### Calculated mean nearest-neighbour distance and work function of films that contain aluminium

Listed below are mean nearest-neighbour distance and work function of 6 films that contain aluminium. Every value was calculated with PBE using GPAW.

| crystal | crystal structure | film | mean nearest-neighbour distance (Å) | work function (eV) |
|---|---|---|---|---|
| TiAl4Cu(100) | P4/nmm | 8.1 Å | 2.53 | 3.68 |
| Ti4TaAl8(001) | – | 8 Å, Ti at the surface | 2.71 | 3.68 |
| AlNi(001) | Pmmn | 20.4 Å | 2.46 | 3.85 |
| Zr3AlGe2(10-10) | – | 10 Å, Al at the surface | 2.74 | 4.06 |
| VAl(110) | P4/mmm | 7.6 Å | 2.61 | 4.24 |
| Al3Co(110) | P4/mmm | 7.8 Å | 2.52 | 4.52 |

Zr3AlGe2(10-10) shows the largest mean nearest-neighbour distance here (2.74 Å), AlNi(001) the smallest (2.46 Å). Here, knowing the mean nearest-neighbour distance of a crystal says little about its work function. TiAl4Cu(100) and Al3Co(110) have nearly the same mean nearest-neighbour distance, 2.53 Å and 2.52 Å, yet clearly different values of work function: 3.68 eV and 4.52 eV.